For 7 crystals of 5 elements, density, band gap and mean nearest-neighbour distance were computed with r2SCAN, using VASP 6.6.1, and are collected below.

| crystal | structure | density (g/cm³) | band gap (eV) | mean nearest-neighbour distance (Å) |
|---|---|---|---|---|
| LuYSc2Ta4O16 | C2 | 7.96 | 4.3 | 1.954 |
| CaZrTiPbO6 | F-43m | 6.18 | 3.0 | 2.139 |
| Cs2CdPbBrCl5 | Pmmm | 4.16 | 1.7 | 2.919 |
| Cs2K3AgTeO2 | P-4m2 | 3.51 | 1.5 | 2.659 |
| NaSrNbBiO6 | F-43m | 5.89 | 0.0 | 2.185 |
| Y2Sc2AlInAs6 | P2/m | 5.36 | 0.0 | 2.782 |
| HfPt2TeSe3S2 | Cm | 7.60 | 0.0 | 2.501 |

There is a general tendency for a higher density to come with a smaller mean nearest-neighbour distance. An exception is Cs2CdPbBrCl5 against Cs2K3AgTeO2. Its density is higher (4.16 g/cm³ against 3.51 g/cm³), yet its mean nearest-neighbour distance is larger (2.919 Å against 2.659 Å). At the top of the range sits Cs2CdPbBrCl5, with a mean nearest-neighbour distance of 2.919 Å. LuYSc2Ta4O16 is at the bottom with 1.954 Å. Not all of these crystals are known to be makeable, and calculations like these cannot tell. Some are paper crystals only.